# Results for sheets that contain tin: interlayer binding energy and band gap

Runs in VASP with PBE+D3(BJ) gave the interlayer binding energy and band gap of the 6 sheets that contain tin listed in the table.

```
crystal	form	binding energy of the two layers (J/m²)	band gap (eV)
ZnSnSe2	parallel, Se over Se	0.207	0.6
SnSe2	parallel, Se over Sn	0.297	0.5
SnS2	turned 180°, S over Sn	0.301	1.4
SnSeS	turned 180°, S over S	0.316	0.7
SnO2	turned 180°, O over Sn	0.337	2.2
SnTeSe	parallel, Te over Sn	0.367	0.0
```

No clear relation between the interlayer binding energy and the band gap was seen in this table. The band gap of SnSe2 (0.5 eV) differed clearly from that of SnS2 (1.4 eV), even though their interlayer binding energy was nearly equal (0.297 J/m² and 0.301 J/m²). Of the crystals in the table, SnTeSe had the highest interlayer binding energy (0.367 J/m²) and ZnSnSe2 the lowest interlayer binding energy (0.207 J/m²).